We calculated the longitudinal speed of sound, Debye temperature and bulk modulus of 13 crystals that contain silver. The method was PBEsol, and the program was VASP.

```
crystal        structure  longitudinal speed of sound (km/s)  elastic Debye temperature (K)  bulk modulus (GPa)
LiAgCl2           P4/mmm                                3.98                         226.49               46.40
GaAg2Au            P-6m2                                3.69                         216.86              121.15
AlGa2Ag3S6          P31m                                4.87                         301.99               84.06
Al3CuAg             P3m1                                5.13                         308.04              100.87
Zn2AlAgTe4         I-42m                                3.74                         209.31               50.26
AlAgSeS       I2_12_12_1                                4.28                         199.81               67.04
Na3AgBr4           Pm-3m                                3.33                         199.20               29.10
CuAg2Se3C3N3          Cm                                3.59                         183.75               35.37
CsRbAg4I6           Amm2                                1.96                         104.19               12.13
TaNbAg2O6            R-3                                5.94                         424.80              195.44
AlAgTe2             Amm2                                3.45                         164.61               46.80
YAgS2               P3m1                                4.49                         235.82               72.67
InAg5              P-62m                                3.72                         205.86              109.44
```

The longitudinal speed of sound of TaNbAg2O6 is the highest in this set, at 5.94 km/s. At the other end, CsRbAg4I6 has a longitudinal speed of sound of 1.96 km/s. Crystals with a higher longitudinal speed of sound tend to have a higher Debye temperature. The trend is not strict. AlAgSeS and GaAg2Au run against this trend. AlAgSeS has the higher longitudinal speed of sound (4.28 km/s against 3.69 km/s). Yet its Debye temperature is lower, at 199.81 K against 216.86 K. The calculations do not establish that each crystal can be made. Some of the crystals exist only on paper.